### Results: minimum direct gap, electron affinity and ionisation energy of films that contain indium

The table below lists the minimum direct gap, electron affinity and ionisation energy of 10 films that contain indium, as calculated with HSE06 in VASP. All structures were relaxed beforehand with PBEsol, and these geometries were kept for the present calculations.

```
crystal	crystal structure	film	minimum direct gap (eV)	electron affinity (eV)	ionisation energy (eV)
Lu3InN4(010)	C2/m	8.3 Å	1.3	2.7	3.969
In3SbP2(100)	I-4m2	4.3 Å	1.8	3.3	5.105
InI(001)	Cmcm	11.7 Å	2.0	3.4	5.397
YInP2(110)	–	8 Å, Y at the surface	1.3	3.6	4.708
AlIn2Sb2P(010)	Imm2	4.4 Å	1.3	3.6	4.936
ScAl2InO6(010)	P2_1/c	5.1 Å	3.7	3.7	7.359
Ga2InAs2P(11-20)	P3m1	8.1 Å	2.1	3.7	5.494
In5Sb2As3(110)	–	11 Å, Sb at the surface	1.1	3.8	4.844
InTlTe2(101)	I4/mcm	10.8 Å	1.5	3.9	4.964
InAlN2(110)	I-42d	6.6 Å	2.5	3.9	5.968
```

The lowest ionisation energy was calculated for Lu3InN4(010), 3.969 eV, whereas ScAl2InO6(010) reaches the highest ionisation energy in the set, 7.359 eV. A broad positive relation between minimum direct gap and ionisation energy is observed: a larger minimum direct gap mostly goes with a higher ionisation energy. This does not hold for Lu3InN4(010) compared with In5Sb2As3(110). With a larger minimum direct gap, 1.3 eV versus 1.1 eV, Lu3InN4(010) nonetheless has a lower ionisation energy, 3.969 eV versus 4.844 eV. Averaged over the 3 crystals that contain aluminium, the ionisation energy is 6.088 eV. For the remaining crystals the mean is 4.926 eV.